Calculated Fermi velocity and density of states near the Fermi level of crystals of space group R3m that contain carbon

We calculated the Fermi velocity and density of states near the Fermi level of 7 crystals of space group R3m that contain carbon. The calculations used PW91 and were run in FLEUR. All structures come from an earlier relaxation with PBEsol. The mean atomic mass column is not computed. It is fixed by the chemical formula.

| crystal | mean Fermi velocity (×10⁵ m/s) | mean atomic mass (u) | DOS within 0.2 eV of the Fermi level (states/eV per atom) |
|---|---|---|---|
| TaWC | 5.2 | 126 | 0.513 |
| WMoC | 5.8 | 97 | 0.487 |
| NbWC | 5.0 | 96 | 0.593 |
| TiWC | 2.7 | 81 | 0.691 |
| HfTiC | 3.2 | 79 | 0.583 |
| ZrTiC | 3.3 | 50 | 0.538 |
| TiVC | 2.7 | 37 | 0.863 |

As a tendency, the density of states near the Fermi level is lower in crystals whose Fermi velocity is higher. An exception to the trend: NbWC has a higher Fermi velocity than HfTiC (5.0 ×10⁵ m/s against 3.2 ×10⁵ m/s), but a higher density of states near the Fermi level (0.593 states/eV per atom against 0.583 states/eV per atom). Of the crystals in the table, 4 contain titanium. They average 0.669 states/eV per atom in density of states near the Fermi level. The remaining crystals average 0.531 states/eV per atom. The density of states near the Fermi level is highest for TiVC (0.863 states/eV per atom) and lowest for WMoC (0.487 states/eV per atom).